## Crystals that contain nitrogen compared by volume per atom and density

Calculations with r2SCAN in VASP 6.6.1 give the volume per atom and density shown here. The set holds 13 crystals that contain nitrogen. Unlike the other values, the mean atomic mass is not computed. It is read off the formula. Calculations of this kind do not show whether all of these crystals can be made. Some exist only on paper.

| crystal | structure | volume per atom (Å³) | mean atomic mass (u) | density (g/cm³) |
|---|---|---|---|---|
| AlIn7AsN7 | Pm | 16.214 | 62.7 | 6.424 |
| Al8SiCS2N4 | Amm2 | 13.762 | 23.5 | 2.836 |
| Y2Sc3N5 | C2/m | 12.789 | 38.3 | 4.969 |
| Zr2CN | P3m1 | 12.599 | 52.1 | 6.869 |
| Zr4CN3 | R-3m | 12.333 | 52.4 | 7.051 |
| V3Al2N | P4_132 | 11.940 | 36.8 | 5.118 |
| Y3Si6N11 | P4bm | 11.877 | 29.5 | 4.120 |
| Nb2MoN3 | P-62m | 10.617 | 54.0 | 8.440 |
| HfTiN2 | R-3m | 10.590 | 63.6 | 9.971 |
| Ta2NbV3N6 | P-6 | 10.495 | 57.6 | 9.120 |
| TaW2N3 | R32 | 10.430 | 98.4 | 15.673 |
| HfTiMo2N4 | Pmm2 | 10.208 | 59.3 | 9.644 |
| WN | P6_3mc | 10.208 | 98.9 | 16.092 |

Nb2MoN3 and TaW2N3 have nearly the same volume per atom, 10.617 Å³ and 10.430 Å³. Their density differs clearly: 8.440 g/cm³ against 15.673 g/cm³. In most cases, the density is lower when the volume per atom is larger. This is a tendency, not a law. Take AlIn7AsN7 and Y3Si6N11. AlIn7AsN7 has the larger volume per atom, 16.214 Å³ against 11.877 Å³. But its density is higher, 6.424 g/cm³ against 4.120 g/cm³. The mean atomic mass of AlIn7AsN7 is 62.7 u. For Y3Si6N11 it is 29.5 u. This difference is the reason AlIn7AsN7 is denser, even with its larger volume per atom. Density is mean atomic mass divided by volume per atom. Zr2CN and V3Al2N also break the pattern. Zr2CN has the larger volume per atom, 12.599 Å³ against 11.940 Å³. Yet its density is higher: 6.869 g/cm³ against 5.118 g/cm³. Heavier atoms explain the result. Zr2CN has a mean atomic mass of 52.1 u, while V3Al2N has 36.8 u. So Zr2CN is denser, although each of its atoms takes up more room. Density is mass over volume per atom. A mean volume per atom of 13.972 Å³ holds for the 3 crystals that contain aluminium. The remaining crystals average 11.215 Å³.